# Elastic constant C12, lattice parameter a, minimum optical phonon frequency and Poisson's ratio of crystals of space group I4mm that contain nitrogen: Calculated Values

This table covers 14 crystals of space group I4mm that contain nitrogen. Their elastic constant C12, lattice parameter a, minimum optical phonon frequency and Poisson's ratio come from SevenNet-l3i5 calculations run in SevenNet.

```
crystal     C12 (GPa)  a (Å)  min. optical phonon at Γ (cm⁻¹)  Poisson's ratio
Ti2VCN2           173   2.99                           152.80            0.270
Ti2NbCN2          211   3.07                           151.81            0.262
HfTi2CN2          179   3.10                           138.52            0.257
ZrHfTiN3          208   3.17                           122.13            0.289
Zr2NbCN2          213   3.26                           119.48            0.292
YScInN3            79   3.35                           114.60            0.255
ZrHfNbN3          255   3.19                           102.18            0.326
Nb2VCN2           233   3.11                           101.76            0.308
AlGaInN3           49   2.96                            88.89            0.315
TaNb2CN2          274   3.14                            82.18            0.329
TiTaNbN3          317   3.08                            80.97            0.382
Zr2HfNb2N5        256   3.20                            71.90            0.331
Nb2AlCN2          199   3.13                            71.89            0.318
HfNb2V2N5         274   3.07                            62.01            0.366
```

The highest elastic constant C12 in the table belongs to TiTaNbN3, at 317 GPa, and the lowest to AlGaInN3, at 49 GPa. The Poisson's ratio and the elastic constant C12 mostly rise together across the table. Compare AlGaInN3 with Ti2NbCN2: the Poisson's ratio is 0.315 against 0.262, while the elastic constant C12 is 49 GPa against 211 GPa, so AlGaInN3 has the lower elastic constant C12 despite the higher Poisson's ratio. The comparison of Nb2AlCN2 with Zr2NbCN2 gives one more exception. Although Nb2AlCN2 has the higher Poisson's ratio (0.318 against 0.292), its elastic constant C12 is lower than that of Zr2NbCN2 (199 GPa against 213 GPa). AlGaInN3 and Nb2AlCN2 match closely in Poisson's ratio (0.315, 0.318) yet not in elastic constant C12 (49 GPa, 199 GPa). Of the crystals listed, 9 contain niobium. Their mean elastic constant C12 is 248 GPa, while that of the others is 138 GPa. Such calculations leave open whether all of these crystals can be made. A few exist only on paper.